The calculations used rigid-ion Morse in LAMMPS and cover 10 crystals that contain aluminium. For each, the table gives the elastic constant C13, elastic constant C12 and minimum optical phonon frequency.

```
crystal    structure  C13 (GPa)  C12 (GPa)  min. optical phonon at Γ (cm⁻¹)
ScAlO3           R-3     151.97     158.57                           239.11
ScAlO3           R3c     119.50     170.74                           216.13
AlFeO3           R32     157.64     177.22                           227.93
CaZrAl2O6     P4/mmm     146.58     192.83                          −132.98
Al2O3           R-3c     150.18     197.17                           257.04
CaTiAl2O6     P4/mmm     134.85     204.19                          −244.11
SrZrAl2O6     P4/mmm     142.01     212.35                          −139.52
SrTiAl2O6     P4/mmm     131.47     224.13                          −244.45
BaZrAl2O6     P4/mmm     137.81     232.13                          −144.42
BaTiAl2O6     P4/mmm     128.26     243.93                          −245.20
```

Crystals with a higher minimum optical phonon frequency tend to have a lower elastic constant C12. The tendency does not hold for Al2O3 and ScAlO3 (R3c). Although Al2O3 has a higher minimum optical phonon frequency, 257.04 cm⁻¹ compared with 216.13 cm⁻¹, its elastic constant C12 of 197.17 GPa is higher than the 170.74 GPa of ScAlO3 (R3c). Al2O3 shows the highest minimum optical phonon frequency, 257.04 cm⁻¹. At the other end, BaTiAl2O6 has the lowest minimum optical phonon frequency, −245.20 cm⁻¹.

A negative value in the phonon table stands for an imaginary frequency. Such a mode signals that this form of the structure is not stable.